# Computed outward shift of the neighbours and defect formation energy of point defects in crystals that contain molybdenum

This table records the calculated outward shift of the neighbours and defect formation energy for 13 point defects in crystals that contain molybdenum. All calculations were done with r2SCAN in VASP 6.6.1.

| crystal | crystal structure | defect | mean outward shift of neighbours (Å) | defect formation energy (eV) |
|---|---|---|---|---|
| HfTiMo2N2 | Pm | Mo-on-Hf antisite, cell of 24 atoms | 0.0 | 1.80 |
| W2MoSi5Ge | Cm | Si vacancy (next to 3 Ge, 1 Mo, 2 Si and 4 W), cell of 26 atoms | 0.0 | 2.32 |
| TaMoC2 | P-6m2 | Ta-on-Mo antisite, cell of 36 atoms | 0.0 | 0.02 |
| W3MoSi7Ge | Pmm2 | Ge-on-Si antisite (site 1 of 5), cell of 24 atoms | 0.0 | 0.73 |
| TaWMo2N4 | P2/m | Ta vacancy, cell of 31 atoms | 0.0 | 1.47 |
| NbMoC2 | Pmm2 | Mo vacancy, cell of 31 atoms | 0.2 | 4.79 |
| W2MoSi6 | C222 | W-on-Mo antisite, cell of 36 atoms | 0.0 | 0.63 |
| Nb3MoN4 | P-6m2 | N vacancy (next to 3 Mo and 3 Nb), cell of 31 atoms | 0.0 | 1.34 |
| Cd2WMoO8 | P2 | O vacancy (site 1 of 4), cell of 23 atoms | -0.2 | 4.28 |
| MoSiC2 | P-4m2 | Si-on-Mo antisite, cell of 32 atoms | -0.1 | -1.79 |
| W4MoC5 | Cm | C vacancy (site 4 of 5), cell of 29 atoms | 0.0 | 2.80 |
| WMo3Si4Ge4 | P4mm | Si vacancy (next to 4 Ge, 5 Mo and 1 Si), cell of 23 atoms | 0.0 | 2.46 |
| TaWMo2P4 | Amm2 | Mo vacancy (site 1 of 2), cell of 23 atoms | 0.0 | 2.19 |

Of the crystals in the table, the Mo vacancy in NbMoC2 had the highest defect formation energy, at 4.79 eV, and the Si-on-Mo antisite in MoSiC2 the lowest defect formation energy, at -1.79 eV. The defect formation energy did not follow the outward shift of the neighbours in any clear way across these crystals. The defect energies were for neutral defects, with atoms added or removed by exchange with the pure elements.